Table of density, volume per atom and formation energy for crystals that contain mercury

Here are 11 crystals that contain mercury with their density, volume per atom and formation energy. The values were calculated with PBEsol, using VASP. I should add that the mean atomic mass was not calculated in the runs. You get it from the formula alone.

\begin{tabular}{lrrrrr}
\hline
crystal & structure & density (g/cm³) & volume per atom (Å³) & formation energy (eV/atom) & mean atomic mass (u) \\
\hline
HgPbTe2 & R-3m & 9.2 & 30.064 & -0.18 & 165.7 \\
K2Hg7 & P-3m1 & 9.8 & 27.863 & -0.23 & 164.7 \\
Hg2Pb2Te2SeS & Pmm2 & 6.9 & 35.544 & -0.14 & 147.7 \\
CdHg2TeSe2 & Imm2 & 9.1 & 24.305 & -0.18 & 133.2 \\
ZnCd3HgTe5 & Cm & 6.3 & 32.936 & -0.33 & 124.1 \\
Cd3HgTe2S2 & Cm & 6.1 & 29.386 & -0.36 & 107.1 \\
BaSrHgP2 & P3m1 & 5.7 & 28.276 & -0.73 & 97.5 \\
K2Hg3Pb2S8 & C2 & 5.3 & 28.436 & -0.38 & 90.1 \\
Ba2HgPdO4 & P4/mmm & 7.0 & 19.136 & -1.59 & 80.7 \\
Cu2HgGeS4 & I-42m & 5.6 & 19.504 & -0.33 & 66.1 \\
Be3Hg2SeS4 & R3m & 5.6 & 18.697 & -0.54 & 63.5 \\
\hline
\end{tabular}

The density is highest for K2Hg7 (9.8 g/cm³) and lowest for K2Hg3Pb2S8 (5.3 g/cm³). There is a tendency for a higher density to go with a higher mean atomic mass. It is a tendency, not a strict rule.

The tendency does not hold for Ba2HgPdO4 and Cd3HgTe2S2. Although Ba2HgPdO4 has a higher density (7.0 g/cm³ against 6.1 g/cm³), its mean atomic mass (80.7 u) is lower than that of Cd3HgTe2S2 (107.1 u). Cd3HgTe2S2 is less dense than Ba2HgPdO4 even with its heavier atoms. The whole explanation is volume: Cd3HgTe2S2 has 29.386 Å³ per atom, Ba2HgPdO4 has 19.136 Å³. Density being mean atomic mass over volume per atom, the larger volume decides it. The 5 crystals that contain sulfur have a mean density of 5.9 g/cm³, the others one of 7.8 g/cm³. A similar density does not guarantee a similar mean atomic mass. Hg2Pb2Te2SeS and Ba2HgPdO4 sit at 6.9 g/cm³ and 7.0 g/cm³, yet their mean atomic mass values are 147.7 u and 80.7 u.